The following table contains calculated values: the distance to the site's neighbours and gap between filled and empty levels of 18 tellurium-doped crystals, obtained with PBE+D3(BJ) in VASP.

```
crystal      crystal structure                                                                defect  mean distance to neighbours (Å)  gap between filled and empty levels (eV)
Al2B2AsPN2               P-6m2                                            Te-doped, cell of 32 atoms                             2.04                                     0.000
PtSn2Se2S4                P3m1                                            Te-doped, cell of 36 atoms                             2.62                                     0.000
Ga3InSe2S2                P3m1                                            Te-doped, cell of 32 atoms                             2.64                                     0.896
Ga3P3H2                    R3m                                            Te-doped, cell of 32 atoms                             2.64                                     0.000
Mo2SeS3                   Pmm2                                            Te-doped, cell of 24 atoms                             2.69                                     0.717
MoS2                  P6_3/mmc                                            Te-doped, cell of 24 atoms                             2.69                                     0.704
WSeS                       R3m                                            Te-doped, cell of 36 atoms                             2.70                                     0.848
Mo4Se7S                   P3m1                                            Te-doped, cell of 36 atoms                             2.70                                     0.637
TiSnSeS3                  P3m1                                            Te-doped, cell of 24 atoms                             2.80                                     0.000
Sn2SeS3                   P3m1                                            Te-doped, cell of 24 atoms                             2.87                                     0.512
ZrHfSeS3                  P3m1                                            Te-doped, cell of 24 atoms                             2.88                                     0.405
Hf2Sn2Se5S3                 Pm                                            Te-doped, cell of 24 atoms                             2.90                                     0.000
Sn4Se7S                   P3m1                                            Te-doped, cell of 36 atoms                             2.90                                     0.336
CdI2                    P6_3mc                                            Te-doped, cell of 24 atoms                             2.91                                     0.000
BiI                       C2/m                                            Te-doped, cell of 24 atoms                             2.96                                     0.000
Sb4Se3S3                Pmc2_1                                            Te-doped, cell of 40 atoms                             3.08                                     0.834
Bi4Se3                    R-3m  Te-doped, +0.8% biaxial strain in the (0001) plane, cell of 28 atoms                             3.17                                     0.073
LuIO                    P4/nmm                                            Te-doped, cell of 24 atoms                             3.75                                     0.000
```

A mean gap between filled and empty levels of 0.491 eV is found for the 12 crystals that contain sulfur, compared with 0.012 eV for the rest. The distance to the site's neighbours does not follow the gap between filled and empty levels in any evident way here.